# Films with (110) faces: mean nearest-neighbour distance and surface energy

Calculations with MEAM in LAMMPS supplied the mean nearest-neighbour distance and surface energy shown for the 10 films with (110) faces in this table.

```
crystal       crystal structure    film  mean nearest-neighbour distance (Å)  surface energy (J/m²)
Rh(110)                     fcc  10.7 Å                                 2.68                  2.923
Pt(110)                     fcc   8.4 Å                                 2.66                  2.199
NiPt(110)                P4/mmm  11.5 Å                                 2.60                  2.179
CoCu3(110)               P4/mmm   5.2 Å                                 2.50                  1.531
NiCu(110)                P4/mmm  10.5 Å                                 2.49                  1.575
MnCo3(110)                 Pmmm   6.1 Å                                 2.46                  1.739
Ni(110)                     fcc  11.2 Å                                 2.45                  2.182
MnCo2Ni(110)               Pmm2   4.1 Å                                 2.42                  1.634
FeNi(110)                P4/mmm   3.5 Å                                 2.42                  2.062
AlN(110)              rock salt  10.0 Å                                 2.00                  2.701
```

The mean nearest-neighbour distance ranges from 2.00 Å for AlN(110) to 2.68 Å for Rh(110). Within this table there is no discernible connection between the mean nearest-neighbour distance and the surface energy. The crystals Rh(110) and Pt(110) have nearly the same mean nearest-neighbour distance, 2.68 Å and 2.66 Å, but their surface energy differs clearly, at 2.923 J/m² and 2.199 J/m².